This table records the calculated maximum atomic spin moment and gap between filled and empty levels for 7 point defects in crystals that contain tellurium. All calculations were done with HISS in the unnamed code. Before these calculations, the structures were relaxed with r2SCAN.

| crystal | crystal structure | defect | max. spin moment of an atom (μB) | gap between filled and empty levels (eV) |
|---|---|---|---|---|
| Ag6TeO6 | R-3 | Ag vacancy, cell of 25 atoms | 0.131 | 0.00 |
| MgAg2GeTe4 | I-42m | Mg-on-Ge antisite, cell of 32 atoms | 0.156 | 0.00 |
| Ga2Ag2Te3S | C2 | P-doped, cell of 32 atoms | 0.359 | 0.68 |
| Mg3Cd3Te2S4 | Pm | Mg vacancy (site 1 of 3), cell of 23 atoms | 0.459 | 0.00 |
| YSiTe3 | – | Si-on-Te antisite, sheet, cell of 40 atoms | 0.585 | 1.71 |
| CoMoTeO6 | – | O vacancy (1-fold site), sheet, cell of 35 atoms | 2.715 | 2.24 |
| HgTe | P3_221 | V-doped, cell of 24 atoms | 2.789 | 1.29 |

In this set, the maximum atomic spin moment was largest for V-doped HgTe, with 2.789 μB, and smallest for the Ag vacancy in Ag6TeO6, with 0.131 μB. The gap between filled and empty levels and the maximum atomic spin moment mostly rose together: crystals with a larger gap between filled and empty levels generally showed a larger maximum atomic spin moment. The tendency did not hold for P-doped Ga2Ag2Te3S and the Mg vacancy in Mg3Cd3Te2S4. Although the gap between filled and empty levels of P-doped Ga2Ag2Te3S was larger (0.68 eV, compared with 0.00 eV), its maximum atomic spin moment came out smaller (0.359 μB, compared with 0.459 μB). A mean maximum atomic spin moment of 0.215 μB was found for the 3 crystals that contain silver, and one of 1.637 μB for all others.